Results for crystals that contain tin: density and formation energy

The following table lists 12 crystals that contain tin together with their density and formation energy, values that were obtained from PBEsol calculations carried out in VASP. It should be kept in mind that the mean atomic mass is determined by the formula and is not an outcome of the calculations.

| crystal | density (g/cm³) | formation energy (eV/atom) | mean atomic mass (u) |
|---|---|---|---|
| Si3Sn3P8 (P-6) | 3.32 | 0.1898 | 49.16 |
| Mg2Cu2SnSb (P-4m2) | 5.94 | -0.2497 | 69.36 |
| Cs4WSnCl12 (P4/mmm) | 3.88 | -1.5070 | 69.98 |
| NaBeAgSnSe4 (I-4) | 4.82 | -0.4919 | 71.81 |
| MnCu2SnSe4 (I-42m) | 5.59 | -0.2740 | 77.08 |
| HfSnSe2S2 (P1) | 6.72 | -0.7969 | 86.54 |
| Ba4CdSnAs4 (Cm) | 5.51 | -0.8715 | 108.01 |
| GeSnTe2 (R-3m) | 6.54 | -0.1835 | 111.63 |
| Cu2AuPdSn4 (P2/m) | 9.52 | -0.2207 | 113.17 |
| InAgSn (half-Heusler) | 7.45 | 0.1162 | 113.80 |
| Sn2Pb3Se3S2 (Cm) | 7.26 | -0.4991 | 116.01 |
| Ag3Au3Sn2 (Pmn2_1) | 12.96 | -0.0518 | 143.99 |

On the whole, crystals with a higher mean atomic mass also tend to have a higher density, although the tendency is not without exceptions. An exception can be seen in NaBeAgSnSe4 compared with Mg2Cu2SnSb, since NaBeAgSnSe4 has a higher mean atomic mass (71.81 u as opposed to 69.36 u) but a lower density (4.82 g/cm³ as opposed to 5.94 g/cm³). The atoms of NaBeAgSnSe4 are heavier than those of Mg2Cu2SnSb, yet NaBeAgSnSe4 is the less dense of the two. The explanation lies in the volume per atom, which amounts to 24.7 Å³ in NaBeAgSnSe4 as against 19.4 Å³ in Mg2Cu2SnSb.